Maximum zone-centre phonon frequency without LO shift, density, lattice parameter a and formation energy of crystals of space group P3m1 that contain phosphorus

Calculations with PET-MAD-S 1.6+D3(BJ), run in UPET, supplied the maximum zone-centre phonon frequency without LO shift, density, lattice parameter a and formation energy of the 8 crystals of space group P3m1 that contain phosphorus collected in the table below.

```
crystal	max. phonon at Γ, no LO shift (cm⁻¹)	density (g/cm³)	a (Å)	formation energy (eV/atom)
AlBPN	809.6	3.028	3.1515	-0.881
ScAl2Ga3P6	462.9	3.253	3.8692	-0.652
ZrPI	305.7	4.984	3.8865	-1.109
PTeI	323.4	5.335	3.9241	-0.086
Al3As2P	437.3	3.326	3.9482	-0.632
Zn2PBr	371.9	4.341	3.9603	-0.545
Al6As5P	447.3	3.535	3.9651	-0.605
Ga3SbAsP	348.0	5.149	4.0407	-0.337
```

The lattice parameter a spans a range from 3.1515 Å for AlBPN up to 4.0407 Å for Ga3SbAsP. Broadly speaking, a higher formation energy goes hand in hand with a larger lattice parameter a in this table. The trend does not always hold. PTeI has a higher formation energy than Al6As5P (-0.086 eV/atom against -0.605 eV/atom), yet its lattice parameter a is smaller: 3.9241 Å compared with 3.9651 Å.